Calculated substitution energy, gap between filled and empty levels, maximum atomic spin moment and distance to the site's neighbours of point defects in crystals that contain germanium

Calculations with r2SCAN+D3(BJ) in the unnamed plane-wave code supply the substitution energy, gap between filled and empty levels, maximum atomic spin moment and distance to the site's neighbours of the 8 point defects in crystals that contain germanium gathered in the following table.

```
crystal    crystal structure                      defect  substitution energy (eV)  gap between filled and empty levels (eV)  max. spin moment of an atom (μB)  mean distance to neighbours (Å)
Cd2SiGeO6                 R3  Bi-doped, cell of 40 atoms                       6.7                                     0.000                             0.137                           2.1877
Si2GeN4                 Imma   C-doped, cell of 28 atoms                       4.0                                     0.069                             0.333                           1.9372
Hf3Ge3N8                Imm2   C-doped, cell of 28 atoms                       3.5                                     0.612                             0.390                           2.1484
GeO2                P4_12_12  In-doped, cell of 24 atoms                       3.4                                     1.095                             0.445                           2.0906
MgGeP2                 I-42d  Ag-doped, cell of 40 atoms                       2.3                                     0.000                             0.122                           2.4819
GeSe2                  I-42d  Bi-doped, cell of 48 atoms                       1.3                                     0.203                             0.137                           2.7192
Ge3N4                   P31c  Nb-doped, cell of 28 atoms                       0.0                                     0.111                             0.470                           1.9739
GeS2                P4_2/nmc   V-doped, cell of 24 atoms                      -1.2                                     0.816                             0.953                           2.1959
```

Broadly, the gap between filled and empty levels and the maximum atomic spin moment move in the same direction: the larger the one, the larger the other, with some exceptions. One exception is C-doped Hf3Ge3N8: its gap between filled and empty levels is larger than that of Nb-doped Ge3N4 (0.612 eV against 0.111 eV), yet its maximum atomic spin moment, 0.390 μB, is smaller than that of Nb-doped Ge3N4, 0.470 μB. The energies listed are for neutral defects, with atoms exchanged with the pure elements.